# Point defects in crystals that contain sulfur: change in volume per atom, distance to the site's neighbours and maximum gap near the Fermi level

Using the unnamed code at the r2SCAN+rVV10 level, the change in volume per atom, distance to the site's neighbours and maximum gap near the Fermi level were obtained for 8 point defects in crystals that contain sulfur. They are listed below.

```
crystal    crystal structure                      defect  change in volume (%)  mean distance to neighbours (Å)  max. gap near the Fermi level (eV)
ZnS                 wurtzite  Ag-doped, cell of 36 atoms                 0.798                           2.4666                                2.49
Sb2S3                   Pnma  Pt-doped, cell of 40 atoms                -1.738                           2.3041                                1.12
SnPS3                     Pc                      25% Al                 2.417                           2.9557                                0.97
Al4TeSeS2               P3m1  Ge-doped, cell of 32 atoms                -1.138                           2.5979                                0.81
MoS2                P6_3/mmc  Cr-doped, cell of 24 atoms                -1.156                           2.3243                                0.66
Ge4TeSeS2                 Pm                     12.5% N                -2.176                           1.9218                                0.50
PtS2               CdI2 type  Bi-doped, cell of 27 atoms                 5.529                           2.6737                                0.46
Mo4Te5S3                  Cm                    16.7% As                -0.599                           2.5385                                0.37
```

Crystals with a larger distance to the site's neighbours mostly have a larger change in volume per atom as well. The tendency does not hold for Ge-doped Al4TeSeS2 and Ag-doped ZnS. Although Ge-doped Al4TeSeS2 has the larger distance to the site's neighbours of the two (2.5979 Å, 2.4666 Å), its change in volume per atom of -1.138 % is smaller than the 0.798 % of Ag-doped ZnS.

The 3 crystals that contain tellurium have a mean change in volume per atom of -1.304 %. The others average 1.170 %. The extremes of change in volume per atom are Bi-doped PtS2 with 5.529 % and Ge4TeSeS2 with 12.5% N with -2.176 %.